The table below lists the calculated lattice parameter a, transverse speed of sound, bulk modulus and Poisson's ratio of 11 crystals of the Cu3Au type that contain iridium. All values were obtained with MACE-MPA-0 in MACE.

| crystal | a (Å) | transverse speed of sound (km/s) | bulk modulus (GPa) | Poisson's ratio |
|---|---|---|---|---|
| TaIr3 | 3.9249 | 3.267 | 392.1 | 0.262 |
| PtIr3 | 3.8784 | 2.803 | 376.5 | 0.301 |
| NbIr3 | 3.9325 | 3.327 | 375.1 | 0.271 |
| NiIr3 | 3.8073 | 2.939 | 341.4 | 0.292 |
| Ir3Si | 3.8272 | 2.651 | 341.4 | 0.336 |
| PdIr3 | 3.8720 | 2.829 | 327.7 | 0.294 |
| GaIr3 | 3.8817 | 2.427 | 294.7 | 0.337 |
| ZrIr3 | 3.9900 | 3.065 | 272.9 | 0.250 |
| HfIr3 | 3.9724 | 2.761 | 270.8 | 0.263 |
| InIr3 | 3.9826 | 2.329 | 247.9 | 0.325 |
| Pd3Ir | 3.9104 | 2.353 | 202.8 | 0.328 |

Among these crystals, NbIr3 has the highest transverse speed of sound at 3.327 km/s, while InIr3 has the lowest at 2.329 km/s. In general, the transverse speed of sound is lower where the Poisson's ratio is higher, although the trend is not strict. The trend does not hold for NbIr3 and ZrIr3. Although the Poisson's ratio of NbIr3, 0.271, is higher than that of ZrIr3, 0.250, its transverse speed of sound is higher, at 3.327 km/s against 3.065 km/s.